Calculated values of minimum direct gap and effective electron mass for a set of crystals that contain oxygen

For this table we calculated the minimum direct gap and effective electron mass of 11 crystals that contain oxygen, using LDA as implemented in VASP. Structure relaxation was done in an earlier step, using PBE. Keep in mind that these results say nothing about whether each crystal can be made. Some are known only from calculations.

```
crystal,structure,minimum direct gap (eV),electron mass (mₑ)
LiAlIr4O8,F-43m,0.78,0.530
Zr4HfO10,I4/m,3.51,0.809
AlInCdO4,Imma,1.34,0.209
YScO3,R32,4.28,2.173
K4TaSbO6,P3,2.97,1.391
Ca2TiPbO6,P4/mmm,1.34,0.209
SnO2,Pbcn,0.99,0.160
Sc2ZrSiO7,Cmc2_1,2.22,3.415
ZrHfSn2O8,Pmmm,1.66,0.302
ScInO3,R32,2.89,0.340
ZrS2O6,Pa-3,3.38,1.099
```

- There is a general trend in the table for the minimum direct gap to be larger where the effective electron mass is larger.
- The trend does not hold for Sc2ZrSiO7 and Zr4HfO10. Sc2ZrSiO7 has a larger effective electron mass than Zr4HfO10 (3.415 mₑ and 0.809 mₑ). Its minimum direct gap of 2.22 eV is still smaller than the 3.51 eV of Zr4HfO10.
- The largest minimum direct gap in this set belongs to YScO3 (4.28 eV). The smallest belongs to LiAlIr4O8 (0.78 eV).